# Data brief: ionisation energy, electron affinity and minimum direct gap of films with (11-20) faces

This brief records the ionisation energy, electron affinity and minimum direct gap calculated for 13 films with (11-20) faces. All values came from PBE0@PBE calculations run in GPAW. The calculations used structures relaxed beforehand with PBEsol.

| crystal | crystal structure | film | ionisation energy (eV) | electron affinity (eV) | minimum direct gap (eV) |
|---|---|---|---|---|---|
| LiGaS2(11-20) | P3m1 | 3.8 Å | 7.72 | 2.661 | 5.1 |
| AlBAs2(11-20) | R3m | 9.2 Å | 5.61 | 4.005 | 2.1 |
| Al2GaAs3(11-20) | P3m1 | 8.0 Å | 6.00 | 3.632 | 2.7 |
| NaNbO3(11-20) | R3c | 8.2 Å | 8.68 | 3.269 | 5.5 |
| LiAlO2(11-20) | R-3m | 4.2 Å | 6.93 | 2.034 | 4.9 |
| Al3GaO6(11-20) | R-3 | 7.3 Å | 9.01 | 3.443 | 5.6 |
| AlInS3(11-20) | R3c | 6.3 Å | 7.16 | 4.217 | 2.9 |
| GaAl3N4(11-20) | P3m1 | 4.7 Å | 6.66 | 2.883 | 3.8 |
| BeO(11-20) | wurtzite | 13.5 Å | 9.05 | 0.677 | 8.4 |
| Ba2HF3(11-20) | R3m | 4.4 Å | 5.47 | 0.437 | 5.1 |
| Zn3SeS2(11-20) | P3m1 | 5.8 Å | 7.03 | 3.050 | 4.2 |
| Ga3As2P(11-20) | P3m1 | 3.9 Å | 6.08 | 3.025 | 3.2 |
| BeCdSeS(11-20) | R3m | 5.8 Å | 7.00 | 3.093 | 3.9 |

A higher ionisation energy tended to go with a larger minimum direct gap. AlInS3(11-20) (ionisation energy 7.16 eV, minimum direct gap 2.9 eV) and Ba2HF3(11-20) (ionisation energy 5.47 eV, minimum direct gap 5.1 eV) did not fit: the crystal with the higher ionisation energy had the smaller minimum direct gap. For the 4 entries that contain oxygen, the mean minimum direct gap came to 6.1 eV. For the others it came to 3.7 eV.